**Computed lattice parameter a, band gap and density of crystals with the zinc-blende structure**

The table covers 7 crystals with the zinc-blende structure. Their lattice parameter a, band gap and density were not measured but calculated, using TPSS as implemented in VASP 6.6.1. Mean atomic masses were taken from the formulas, not from the calculations.

| crystal | a (Å) | band gap (eV) | density (g/cm³) | mean atomic mass (u) |
|---|---|---|---|---|
| GeSn | 6.19 | 0.0 | 5.367 | 95.7 |
| GaSb | 6.17 | 0.0 | 5.408 | 95.7 |
| TaGe | 5.83 | 0.0 | 8.497 | 126.8 |
| BP | 4.54 | 1.3 | 2.956 | 20.9 |
| GaP | 5.48 | 1.7 | 4.059 | 50.3 |
| AlP | 5.49 | 1.7 | 2.325 | 29.0 |
| MgSe | 5.98 | 2.8 | 3.204 | 51.6 |

In most pairs of crystals, the one with the higher mean atomic mass also had the larger lattice parameter a. TaGe and GeSn did not fit this. The mean atomic mass of TaGe was higher (126.8 u against 95.7 u), but its lattice parameter a, 5.83 Å, was smaller than the 6.19 Å of GeSn. GeSn came out with the largest lattice parameter a (6.19 Å), while BP had the smallest (4.54 Å). Averaged over the 3 crystals that contain phosphorus, the lattice parameter a was 5.17 Å. For the remaining crystals the mean was 6.04 Å. The series BP 4.54 Å, AlP 5.49 Å, GaP 5.48 Å differed in only one element, taken from successive rows of one group, yet its lattice parameter a followed no single direction.